## Calculated band gap, ionisation energy and electron affinity of films that contain silicon

The band gap, ionisation energy and electron affinity of 15 films that contain silicon have been calculated with PBE, using Quantum ESPRESSO. The results are collected in the following table. Before the values were calculated, the structures were relaxed with PBEsol.

```
crystal           crystal structure                               film  band gap (eV)  ionisation energy (eV)  electron affinity (eV)
ZrSiO4(001)                       –              8 Å, O at the surface          4.173                     7.4                    3.21
SiO2(001)                    rutile                              6.7 Å          2.358                     6.8                    4.44
MgSiO3(100)                       –            10 Å, Si at the surface          3.262                     6.5                    3.24
Mg2SiSnO6(100)                    –            10 Å, Sn at the surface          2.464                     6.5                    4.02
Y2Si2O7(110)                   C2/m                             16.1 Å          4.338                     6.3                    2.00
Si4AsN3O2(110)                    –             9 Å, As at the surface          0.880                     5.5                    4.58
Si3GeBr(010)                      –  13 Å, H-capped, Br at the surface          0.477                     5.2                    4.77
Si15Sb2N18(0001)                  –             7 Å, Sb at the surface          1.543                     5.2                    3.67
SiC(10-10)                 wurtzite                   16.0 Å, H-capped          2.535                     5.0                    2.42
Si3Sn(11-20)                   P3m1                    8.0 Å, H-capped          1.560                     4.8                    3.22
Zr3Si3Se4O8(001)                  –             8 Å, Se at the surface          0.320                     4.7                    4.40
Si5Sn(11-20)                   P3m1                    7.9 Å, H-capped          1.183                     4.7                    3.51
SiGe2Sn(11-20)                  R3m                    6.2 Å, H-capped          1.278                     4.7                    3.41
SiGe(10-10)                wurtzite                   10.1 Å, H-capped          0.827                     4.4                    3.58
HfSiC2(11-20)                   R3m                              8.2 Å          0.782                     3.8                    2.98
```

Crystals with a larger band gap tend to have a higher ionisation energy as well. This tendency is not followed by SiGe2Sn(11-20) and Si3GeBr(010). Although SiGe2Sn(11-20) has the larger band gap (1.278 eV, compared with 0.477 eV for Si3GeBr(010)), its ionisation energy of 4.7 eV is lower than the 5.2 eV of Si3GeBr(010). The lowest ionisation energy was calculated for HfSiC2(11-20) and the highest for ZrSiO4(001), with values of 3.8 eV and 7.4 eV respectively.